**Data for crystals of space group Cm: mean nearest-neighbour distance, longitudinal speed of sound and shear modulus**

I used LAMMPS with EAM to calculate the mean nearest-neighbour distance, longitudinal speed of sound and shear modulus of 8 crystals of space group Cm. The table collects the results. Unlike the other columns, the mean atomic mass comes from the formula, not from the calculations.

| crystal | mean nearest-neighbour distance (Å) | longitudinal speed of sound (km/s) | mean atomic mass (u) | shear modulus (GPa) |
|---|---|---|---|---|
| Co5Cu | 2.495 | 5.47 | 60 | 65.33 |
| NiCu2Pt | 2.522 | 4.35 | 95 | 60.14 |
| FeCo4Pd | 2.496 | 5.08 | 66 | 52.75 |
| Fe3Co3Ni4Pd2 | 2.530 | 4.90 | 66 | 51.23 |
| Co4NiCu5 | 2.507 | 4.96 | 61 | 61.40 |
| Co2Ni3Cu2 | 2.486 | 5.34 | 60 | 72.41 |
| NiCu3Pt2 | 2.529 | 4.03 | 107 | 50.27 |
| Co2CuPt | 2.518 | 4.40 | 94 | 54.80 |

In most pairs of crystals, the one with the larger mean nearest-neighbour distance has the lower shear modulus. One deviation concerns NiCu2Pt and FeCo4Pd: with 2.522 Å against 2.496 Å, NiCu2Pt has the larger mean nearest-neighbour distance, yet its shear modulus, 60.14 GPa, is higher than the 52.75 GPa of FeCo4Pd. No crystal here has a shear modulus above that of Co2Ni3Cu2 (72.41 GPa) or below that of NiCu3Pt2 (50.27 GPa).